**Table of minimum direct gaps: crystals of space group R-3c**

Here we compare 9 crystals of space group R-3c by their minimum direct gaps. The values are not measured but calculated, with HSE06 in VASP 6.6.1. All structures had first been relaxed with PBE, and the calculations were then done on them. Note the difference in kind: the mean atomic mass comes from the formula, not from the calculations.

| crystal | mean atomic mass (u) | minimum direct gap (eV) |
|---|---|---|
| In2O3 | 56 | 2.47 |
| Cs6Cl4O | 87 | 3.08 |
| AlBiO3 | 57 | 3.67 |
| Ga2O3 | 37 | 4.31 |
| CoCO3 | 24 | 4.84 |
| YScO3 | 36 | 5.39 |
| YGaO3 | 41 | 5.41 |
| Al2O3 | 20 | 7.69 |
| AlF3 | 21 | 9.94 |

As a rule, though not always, the crystals whose mean atomic mass is higher are those whose minimum direct gap is smaller. An exception is YGaO3: its mean atomic mass is higher than that of CoCO3 (41 u against 24 u), yet its minimum direct gap is larger (5.41 eV against 4.84 eV). In the series Al2O3 7.69 eV, Ga2O3 4.31 eV, In2O3 2.47 eV, only one element changes, moving down its group, and the minimum direct gap falls at each step.